## Crystals that contain indium: formation energy, density and mean nearest-neighbour distance

This table holds formation energy, density and mean nearest-neighbour distance for 16 crystals that contain indium. The calculations used MACE-MPA-0 as implemented in MACE.

```
crystal            formation energy (eV/atom)  density (g/cm³)  mean nearest-neighbour distance (Å)
InCu2Ag (P4/mmm)                         0.04              9.2                               2.7614
GaInO3 (R-3c)                           -1.75              6.9                               2.0215
Zn3In (Pmm2)                             0.09              6.9                               2.7516
InCu2BiO4 (P2/m)                        -1.12              6.8                               1.9491
YSc2In2N5 (Cm)                          -1.00              6.2                               2.2756
AlIn3Cu4O8 (P2/m)                       -1.46              5.9                               1.9259
MgAlIn3CdO8 (R3m)                       -2.03              5.8                               2.0484
AlInSb2N4 (P-4m2)                        0.15              5.7                               2.1436
In5SbAs4 (I-4m2)                        -0.21              5.3                               2.7067
Ga3InAs4 (R3m)                          -0.30              5.1                               2.5062
Sc2GaInN4 (P3m1)                        -0.92              4.8                               2.0608
In2CO3 (P6_3/mcm)                       -1.10              4.8                               1.8280
In2BAsP2 (I-4m2)                         0.06              4.8                               2.3597
Mg2MnIn (Heusler)                        0.15              4.5                               2.9609
Al4GaIn2As6P (Cm)                       -0.40              4.3                               2.4710
RbCaInP2 (P-4m2)                        -0.54              2.9                               2.8853
```

MgAlIn3CdO8 and Sc2GaInN4 match closely in mean nearest-neighbour distance, at 2.0484 Å and 2.0608 Å. In formation energy they differ clearly, at -2.03 eV/atom and -0.92 eV/atom. Where the mean nearest-neighbour distance is larger, the formation energy is usually higher too. Not all crystals follow this. RbCaInP2 has a larger mean nearest-neighbour distance than AlInSb2N4, 2.8853 Å against 2.1436 Å. Its formation energy, -0.54 eV/atom, is still lower than the 0.15 eV/atom of AlInSb2N4. For the 5 crystals that contain oxygen, the formation energy averages -1.49 eV/atom. The remaining crystals average -0.26 eV/atom.